### Point defects in crystals that contain tantalum, calculated maximum shift of a host atom, defect formation energy and outward shift of the neighbours

Below are maximum shift of a host atom, defect formation energy and outward shift of the neighbours of 10 point defects in crystals that contain tantalum. All values were calculated with SevenNet-0 in SevenNet.

| crystal | crystal structure | defect | max. shift of a host atom (Å) | defect formation energy (eV) | mean outward shift of neighbours (Å) |
|---|---|---|---|---|---|
| Ta2NbN3 | P-6m2 | Nb-on-Ta antisite, cell of 24 atoms | 0.03 | 0.038 | 0.023 |
| Ta3Nb | Fm-3m | Ta-on-Nb antisite, cell of 32 atoms | 0.01 | 0.046 | 0.001 |
| TaNbRu6 | P4/mmm | Ru-on-Ta antisite, cell of 32 atoms | 0.05 | 1.397 | -0.043 |
| TaNb2Al9 | Immm | Nb vacancy, cell of 35 atoms | 0.18 | 1.794 | -0.047 |
| Ti2TaN3 | P-3m1 | N vacancy (site 3 of 3), cell of 47 atoms | 0.10 | 1.863 | -0.013 |
| Li2TaNbO6 | R3 | Ta-on-Li antisite (site 1 of 2), cell of 40 atoms | 0.17 | 1.886 | -0.056 |
| TaGaC2 | R3m | Ga-on-Ta antisite, cell of 28 atoms | 0.08 | 2.036 | 0.011 |
| TaTeS | F-43m | S vacancy, cell of 23 atoms | 0.11 | 2.807 | -0.009 |
| Ta2NbC3 | P-3m1 | Nb vacancy, cell of 23 atoms | 0.07 | 3.200 | 0.043 |
| Lu2TaNbSi4O16 | P-4m2 | O vacancy (site 1 of 4), cell of 23 atoms | 0.21 | 5.210 | -0.199 |

The O vacancy in Lu2TaNbSi4O16 has the largest maximum shift of a host atom in the table, 0.21 Å, and the Ta-on-Nb antisite in Ta3Nb the smallest, 0.01 Å. The outward shift of the neighbours and the maximum shift of a host atom tend to move in opposite directions: a larger outward shift of the neighbours mostly comes with a smaller maximum shift of a host atom. Compare the Nb vacancy in Ta2NbC3 and the Ta-on-Nb antisite in Ta3Nb: the outward shift of the neighbours is larger for the Nb vacancy in Ta2NbC3 (0.043 Å, against 0.001 Å), but the maximum shift of a host atom is larger (0.07 Å, against 0.01 Å).